Change in volume per atom and distance to the site's neighbours for a set of point defects in crystals that contain indium

Listed below are 12 point defects in crystals that contain indium with their change in volume per atom and distance to the site's neighbours. The values were calculated in MACE at the MACE-MPA-0 level.

```json
[
  {"crystal": "In2Si2O7", "crystal structure": "C2/m", "defect": "Ge-doped, cell of 33 atoms", "change in volume (%)": -2.62, "mean distance to neighbours (Å)": 1.9702},
  {"crystal": "AlGa2In3N6", "crystal structure": "Cm", "defect": "Pb-doped, cell of 36 atoms", "change in volume (%)": 1.03, "mean distance to neighbours (Å)": 2.2044},
  {"crystal": "ScGaInN3", "crystal structure": "P3m1", "defect": "3.7% O", "change in volume (%)": 0.35, "mean distance to neighbours (Å)": 2.2970},
  {"crystal": "AlGa3In2N6", "crystal structure": "P3m1", "defect": "Se-doped, cell of 48 atoms", "change in volume (%)": 3.32, "mean distance to neighbours (Å)": 2.4260},
  {"crystal": "In2O3", "crystal structure": "R-3c", "defect": "As-doped, cell of 40 atoms", "change in volume (%)": 3.59, "mean distance to neighbours (Å)": 2.4824},
  {"crystal": "GaIn3P4", "crystal structure": "Amm2", "defect": "Cd-doped, cell of 32 atoms", "change in volume (%)": -0.16, "mean distance to neighbours (Å)": 2.5702},
  {"crystal": "YAlInN3", "crystal structure": "P3m1", "defect": "Si-doped, cell of 24 atoms", "change in volume (%)": 9.45, "mean distance to neighbours (Å)": 2.6180},
  {"crystal": "InSb", "crystal structure": "zinc blende", "defect": "Au-doped, cell of 32 atoms", "change in volume (%)": -1.34, "mean distance to neighbours (Å)": 2.7037},
  {"crystal": "AlGaIn4As2P4", "crystal structure": "C222", "defect": "Sn-doped, cell of 24 atoms", "change in volume (%)": 1.61, "mean distance to neighbours (Å)": 2.7618},
  {"crystal": "Al2In3As2P3", "crystal structure": "R3m", "defect": "16.7% Te", "change in volume (%)": 1.17, "mean distance to neighbours (Å)": 2.7986},
  {"crystal": "In2CuAgTe4", "crystal structure": "I-4", "defect": "Cd-doped, cell of 32 atoms", "change in volume (%)": -0.08, "mean distance to neighbours (Å)": 2.8538},
  {"crystal": "Sc3InN", "crystal structure": "Pm-3m", "defect": "Ga-doped, cell of 35 atoms", "change in volume (%)": -0.89, "mean distance to neighbours (Å)": 3.1287}
]
```

Within this table, no clear connection was found between the distance to the site's neighbours of a crystal and its change in volume per atom. Of the crystals in the table, Ga-doped Sc3InN had the largest distance to the site's neighbours, at 3.1287 Å, and Ge-doped In2Si2O7 the smallest, at 1.9702 Å.